**Computed ionisation energy and minimum direct gap for films with (001) faces**

The table below lists the ionisation energy and minimum direct gap of 11 films with (001) faces, all calculated with PBE+rVV10L in VASP. The geometries come from an earlier relaxation with PBE.

```json
[
  {"crystal": "ZrSiO4(001)", "crystal structure": "I4_1/a", "film": "5.3 Å", "ionisation energy (eV)": 7.36, "minimum direct gap (eV)": 4.06},
  {"crystal": "LuTaO4(001)", "crystal structure": "P2/c", "film": "10.5 Å", "ionisation energy (eV)": 6.58, "minimum direct gap (eV)": 3.52},
  {"crystal": "TlBr(001)", "crystal structure": "rock salt", "film": "6.8 Å", "ionisation energy (eV)": 5.51, "minimum direct gap (eV)": 2.98},
  {"crystal": "TiO2(001)", "crystal structure": "Pnma", "film": "9.1 Å", "ionisation energy (eV)": 6.59, "minimum direct gap (eV)": 2.64},
  {"crystal": "HfSnO4(001)", "crystal structure": "P2/c", "film": "7.9 Å", "ionisation energy (eV)": 5.97, "minimum direct gap (eV)": 2.09},
  {"crystal": "MgTiN2(001)", "crystal structure": "Pnma", "film": "7.1 Å", "ionisation energy (eV)": 4.42, "minimum direct gap (eV)": 1.68},
  {"crystal": "Ge(001)", "crystal structure": "P4_32_12", "film": "8.9 Å, H-capped", "ionisation energy (eV)": 5.14, "minimum direct gap (eV)": 1.33},
  {"crystal": "CaMgZnO3(001)", "crystal structure": "–", "film": "9 Å, Ca at the surface", "ionisation energy (eV)": 2.97, "minimum direct gap (eV)": 1.25},
  {"crystal": "Mg2ZnO3(001)", "crystal structure": "–", "film": "9 Å, Mg at the surface", "ionisation energy (eV)": 4.44, "minimum direct gap (eV)": 1.24},
  {"crystal": "LuN(001)", "crystal structure": "rock salt", "film": "7.1 Å", "ionisation energy (eV)": 3.36, "minimum direct gap (eV)": 0.36},
  {"crystal": "MgZnCdO3(001)", "crystal structure": "–", "film": "9 Å, Cd at the surface", "ionisation energy (eV)": 4.52, "minimum direct gap (eV)": 0.21}
]
```

For minimum direct gap, the extremes are ZrSiO4(001) (4.06 eV), with the largest value, and MgZnCdO3(001) (0.21 eV), with the smallest value. There is a general tendency for the minimum direct gap to be larger in crystals whose ionisation energy is higher. Exceptions exist. For MgZnCdO3(001), the ionisation energy is 4.52 eV and the minimum direct gap 0.21 eV, for CaMgZnO3(001) they are 2.97 eV and 1.25 eV, so the ionisation energy of MgZnCdO3(001) is higher while its minimum direct gap is smaller. The 3 crystals that contain zinc have a mean minimum direct gap of 0.90 eV. The rest average 2.33 eV.